**How crystals of four elements differ in volume per atom and maximum zone-centre phonon frequency without LO shift**

Collected below are 16 crystals of four elements and their volume per atom and maximum zone-centre phonon frequency without LO shift, each value the result of a MACE-MPA-0 calculation in MACE.

| crystal | structure | volume per atom (Å³) | max. phonon at Γ, no LO shift (cm⁻¹) |
|---|---|---|---|
| Cs2SnPbI6 | P4/mmm | 51.2 | 123.77 |
| BaCaSO | Cmcm | 23.8 | 545.94 |
| Au3Bi2PS6 | P-3m1 | 20.6 | 242.32 |
| Gd2Al4Ga4Co | P4/mmm | 18.3 | 254.40 |
| VMnCoS4 | Imma | 16.3 | 293.36 |
| CaZnCd2O4 | Amm2 | 16.0 | 473.11 |
| ScMnAu2O4 | P-3m1 | 13.8 | 614.66 |
| GaFe4Os2Sn | Amm2 | 13.8 | 218.57 |
| ZrTiGe2O6 | P4mm | 13.6 | 846.34 |
| TaFePb2O6 | I4/m | 13.3 | 759.15 |
| Al4CoCu2Ir | Cmm2 | 13.0 | 471.47 |
| B6Sb2P3N | P3m1 | 12.8 | 847.04 |
| LaLuAl2O6 | P4/mmm | 10.5 | 802.71 |
| InCuSi2O6 | R3 | 10.2 | 724.97 |
| Ti4Ta4CN7 | Amm2 | 10.2 | 633.08 |
| Li2MgC2O6 | R-3 | 9.6 | 1379.58 |

Where the maximum zone-centre phonon frequency without LO shift is higher, the volume per atom is mostly smaller. BaCaSO and GaFe4Os2Sn go against this tendency. BaCaSO has the higher maximum zone-centre phonon frequency without LO shift (545.94 cm⁻¹ against 218.57 cm⁻¹), yet its volume per atom is larger than that of GaFe4Os2Sn: 23.8 Å³ compared with 13.8 Å³. Among the 8 crystals that contain oxygen, the mean maximum zone-centre phonon frequency without LO shift is 768.31 cm⁻¹. For all the others it is 385.50 cm⁻¹.